### Computed gap between filled and empty levels and maximum atomic spin moment: point defects in crystals that contain zirconium

The gap between filled and empty levels and maximum atomic spin moment of 12 point defects in crystals that contain zirconium in this table come from r2SCAN calculations in the unnamed code.

| crystal | crystal structure | defect | gap between filled and empty levels (eV) | max. spin moment of an atom (μB) |
|---|---|---|---|---|
| ZrO2 | P2_1/c | 25% Ru | 0.208 | 1.26 |
| Ba3ZrHf2O9 | P4/mmm | Fe-doped, cell of 30 atoms | 0.000 | 3.21 |
| ZrTiP2Cl2 | – | Ga-doped, sheet, cell of 36 atoms | 0.391 | 0.16 |
| Li2ZrTeO6 | R3 | Zr vacancy, cell of 39 atoms | 0.000 | 0.68 |
| ZrGeO4 | P4/nbm | In-doped, cell of 24 atoms | 0.000 | 0.11 |
| SrZrO3 | Pnma | 4.17% P | 0.927 | 0.49 |
| ZrHfO4 | I-4m2 | 20% Y | 0.000 | 0.15 |
| ZrTiPb2O6 | P4mm | middle pair of Cl dopants, cell of 30 atoms | 0.059 | 0.64 |
| Sr2ZrTiO6 | I4/m | Zr-on-Sr antisite, cell of 40 atoms | 0.049 | 0.52 |
| Zr2HfTiO8 | P2 | N-doped, cell of 48 atoms | 1.458 | 0.62 |
| ZrTi3O8 | Cmmm | Zr vacancy, cell of 47 atoms | 0.000 | 0.40 |
| ZrSiO4 | I4_1/a | As-doped, cell of 24 atoms | 0.970 | 0.33 |

Of all crystals here, Fe-doped Ba3ZrHf2O9 has the largest maximum atomic spin moment and In-doped ZrGeO4 the smallest. Between the maximum atomic spin moment and the gap between filled and empty levels of these crystals no clear connection appears.